# Results for point defects in crystals that contain aluminium: maximum gap near the Fermi level and defect formation energy

This table holds calculated maximum gap near the Fermi level and defect formation energy for 7 point defects in crystals that contain aluminium, obtained with r2SCAN in VASP.

| crystal | crystal structure | defect | max. gap near the Fermi level (eV) | defect formation energy (eV) |
|---|---|---|---|---|
| AlGaIn6N8 | P3m1 | He interstitial, cell of 33 atoms | 0.800 | 1.158 |
| Al4In3As7 | R3m | H interstitial, cell of 43 atoms | 1.192 | 1.682 |
| ScAl2N3 | P6_3mc | N vacancy (next to 1 Al and 3 Sc), cell of 47 atoms | 1.223 | 4.565 |
| Al8Sb4As3P | C2 | F interstitial, cell of 33 atoms | 1.521 | -2.877 |
| ScAlO3 | R3c | O vacancy, cell of 69 atoms | 2.900 | 7.124 |
| ScAl2GaO6 | R3 | H interstitial, cell of 41 atoms | 4.568 | 3.601 |
| AlGaO3 | R3c | Al-on-Ga antisite, cell of 40 atoms | 4.931 | -3.132 |

Of all entries, the maximum gap near the Fermi level was largest for the Al-on-Ga antisite in AlGaO3 (4.931 eV) and smallest for the He interstitial in AlGaIn6N8 (0.800 eV). In this set, the maximum gap near the Fermi level did not follow the defect formation energy in any recognisable pattern.

Energies were computed for neutral defects, with the pure elements as the reference for exchanged atoms.